### Computed minimum direct gap and effective hole mass for crystals that contain aluminium

For 19 crystals that contain aluminium, we calculated the minimum direct gap and effective hole mass with PBE+D4, using CP2K. The results are collected in the table below. Structural relaxation was carried out separately, with PBEsol, ahead of these calculations.

| crystal | structure | minimum direct gap (eV) | hole mass (mₑ) |
|---|---|---|---|
| BaAlPO3F2 | P-62c | 0.6 | 3.40 |
| BaAlGaO3F2 | P-62c | 4.2 | 1.94 |
| Al5Ga2InAs6P2 | Pm | 1.3 | 0.32 |
| Mg2AlTlBr8 | Cmmm | 1.7 | 0.53 |
| BaAlAsO3F2 | P-62c | 2.6 | 5.33 |
| AlGaIn6N8 | P3m1 | 0.4 | 0.16 |
| LiAlF4 | Cmmm | 7.6 | 3.24 |
| AlGa5P4N2 | Cm | 0.3 | 0.27 |
| MgAlGaO4 | Imma | 3.9 | 1.65 |
| LaLuAl2O6 | I-42m | 3.8 | 1.05 |
| AlGa2N3 | P6_3mc | 2.5 | 0.57 |
| AlGa2In3P6 | P31m | 1.0 | 0.24 |
| AlGa4InAs2P4 | Cm | 1.2 | 0.20 |
| Al2AsP | Cm | 1.8 | 0.30 |
| AlGa4As5 | I-4 | 0.7 | 0.10 |
| Al5Ga2InSb2As6 | Pm | 0.6 | 0.29 |
| Al2Cu2SeS3 | C2 | 1.5 | 0.56 |
| Al5As3P2 | Imm2 | 1.5 | 0.29 |
| Mg2AlTlI8 | Cmmm | 0.9 | 0.46 |

Of all the entries, LiAlF4 reaches the largest minimum direct gap (7.6 eV), while AlGa5P4N2 has the smallest minimum direct gap (0.3 eV). The minimum direct gap and the effective hole mass largely go together in this set: a larger minimum direct gap usually comes with a larger effective hole mass. The trend does not hold for Al2AsP and BaAlPO3F2. Although the minimum direct gap of Al2AsP is larger (1.8 eV versus 0.6 eV), its effective hole mass (0.30 mₑ) is smaller than that of BaAlPO3F2 (3.40 mₑ). The 4 crystals that contain fluorine have a mean minimum direct gap of 3.8 eV, compared with 1.5 eV for the rest.